Data set of crystals that contain gallium with band gap, volume per atom and density

Each row holds one of 13 crystals that contain gallium, together with its band gap, volume per atom and density. The values come from PBE+D3 calculations run in GPAW 26.7.0. Whether every crystal listed here can actually be made is not something these calculations show, and some are known only on paper.

\begin{tabular}{lrrr}
\hline
crystal & band gap (eV) & volume per atom (Å³) & density (g/cm³) \\
\hline
GaAlP2 (P-4m2) & 1.627 & 20.764 & 3.17 \\
AlGaIn2S6 (R3) & 0.874 & 20.015 & 4.30 \\
AlGaInP3 (P3m1) & 0.809 & 22.357 & 3.77 \\
GaAlAs2 (P3m1) & 0.700 & 23.340 & 4.39 \\
Ga3As2P (Imm2) & 0.691 & 22.591 & 4.78 \\
AlGaTe2 (P3m1) & 0.614 & 31.297 & 4.67 \\
AlGa2In2As3P2 (Cm) & 0.536 & 24.201 & 4.68 \\
GaAs (zinc blende) & 0.290 & 23.494 & 5.11 \\
AlGaIn2As4 (Pmm2) & 0.212 & 25.871 & 5.02 \\
GaCuS2 (P3m1) & 0.000 & 19.090 & 4.29 \\
Ga2In2Sb3P (Amm2) & 0.000 & 29.785 & 5.33 \\
AlGaInAs3 (P3m1) & 0.000 & 25.075 & 4.82 \\
AlGaInSb3 (P3m1) & 0.000 & 31.302 & 5.10 \\
\hline
\end{tabular}

Across the table, a lower density is mostly found in crystals whose band gap is larger. Not every pair follows this. Ga3As2P has a larger band gap than GaCuS2, 0.691 eV against 0.000 eV, yet its density is higher: 4.78 g/cm³ against 4.29 g/cm³.